**Computed density and lattice parameter a for crystals of space group P3m1**

The density and lattice parameter a shown here for 8 crystals of space group P3m1 were not measured but calculated, with RPBE+D3 as implemented in GPAW 26.7.0. Values of the mean atomic mass were taken from the chemical formula and did not come from the calculations.

| crystal | mean atomic mass (u) | density (g/cm³) | a (Å) |
|---|---|---|---|
| Be2BiCl | 65.6 | 5.18 | 4.2668 |
| AlGa2BAs2N2 | 44.4 | 4.93 | 3.4446 |
| AlGa2SbAs2N2 | 58.3 | 5.39 | 3.3424 |
| Mg2PI | 51.6 | 3.41 | 4.0244 |
| Mg2PBr | 39.9 | 2.88 | 3.9486 |
| CuAg2Br2Cl | 79.1 | 6.00 | 3.9588 |
| Mg2PCl | 28.8 | 2.21 | 3.9163 |
| SiSnC2 | 42.7 | 5.33 | 3.3348 |

The mean atomic mass and the density tended to rise together: where the mean atomic mass was higher, the density was usually higher as well. This did not hold for Mg2PI and SiSnC2. The mean atomic mass of Mg2PI, 51.6 u, exceeded that of SiSnC2, 42.7 u, but the density of Mg2PI was lower, at 3.41 g/cm³ against 5.33 g/cm³. Although its atoms were heavier, Mg2PI was the less dense of the two because they took up more room, with a volume per atom of 25.17 Å³ against 13.31 Å³ for SiSnC2. The density increased steadily down the group in the series Mg2PCl 2.21 g/cm³, Mg2PBr 2.88 g/cm³, Mg2PI 3.41 g/cm³. The 3 crystals that contain phosphorus had a mean density of 2.83 g/cm³, against 5.37 g/cm³ for the others. The calculations gave no indication of whether every crystal considered could be synthesized. Some were known only as hypothetical structures.